Calculations with PBE, run in VASP, provide the density and volume per atom of the 11 elemental crystals below.

| crystal | density (g/cm³) | volume per atom (Å³) |
|---|---|---|
| Pd (Pm-3n) | 11.3 | 15.69 |
| Ag (Fmmm) | 9.5 | 18.83 |
| Ni (I4_1/amd) | 8.2 | 11.85 |
| F (I4_1/amd) | 5.7 | 5.49 |
| Sn (P4_122) | 5.5 | 35.99 |
| Sr (Cmcm) | 2.6 | 55.45 |
| P (Pbcm) | 2.5 | 20.72 |
| Rb (Fmmm) | 1.5 | 93.71 |
| Rb (C2/m) | 1.5 | 95.31 |
| Na (Cmcm) | 1.0 | 37.01 |
| Li (P4_132) | 0.5 | 22.10 |

Of all entries, Rb (C2/m) has the largest volume per atom (95.31 Å³) and F the smallest volume per atom (5.49 Å³). The table shows a tendency for the volume per atom to be smaller when the density is higher. Compared with Li, Sr has a higher density (2.6 g/cm³ against 0.5 g/cm³) and still a volume per atom that is larger (55.45 Å³ against 22.10 Å³). In Sr each atom takes up more room than in Li, but the atoms of Sr are heavier on average (87.6 u against 6.9 u). This makes Sr the denser crystal. A further exception involves Pd and F: Pd has the higher density (11.3 g/cm³ against 5.7 g/cm³), yet its volume per atom of 15.69 Å³ is larger than the 5.49 Å³ of F. The higher density of Pd compared with F comes from the mean atomic mass, 106.4 u against 19.0 u. This outweighs the larger volume per atom of Pd.